## Calculated formation energy, volume per atom and density of crystals of three elements

Unnamed-code calculations at the r2SCAN level gave the formation energy, volume per atom and density of 8 crystals of three elements shown in the table. Values of the mean atomic mass follow from the composition and were not obtained from the calculations.

| crystal | structure | formation energy (eV/atom) | volume per atom (Å³) | mean atomic mass (u) | density (g/cm³) |
|---|---|---|---|---|---|
| Ca3MgC8 | Immm | −0.0355 | 16.140 | 20 | 2.06 |
| TiP2O7 | P2_1 | −2.6830 | 13.098 | 22 | 2.81 |
| TiTaAl4 | Amm2 | −0.3849 | 15.783 | 56 | 5.90 |
| Al3Ni4Ge | Im-3m | −0.5229 | 11.797 | 49 | 6.83 |
| CdHg3Te4 | P-43m | −0.2870 | 35.462 | 153 | 7.17 |
| ZrHfO4 | P-42_1m | −3.7228 | 12.712 | 56 | 7.27 |
| SrHfO3 | I4/mcm | −3.6469 | 13.677 | 63 | 7.63 |
| TaVSi | P4/nmm | −0.2132 | 15.453 | 87 | 9.31 |

A larger volume per atom usually goes together with a higher formation energy in this table. SrHfO3 has a larger volume per atom than Al3Ni4Ge (13.677 Å³ against 11.797 Å³), but its formation energy is lower (−3.6469 eV/atom against −0.5229 eV/atom).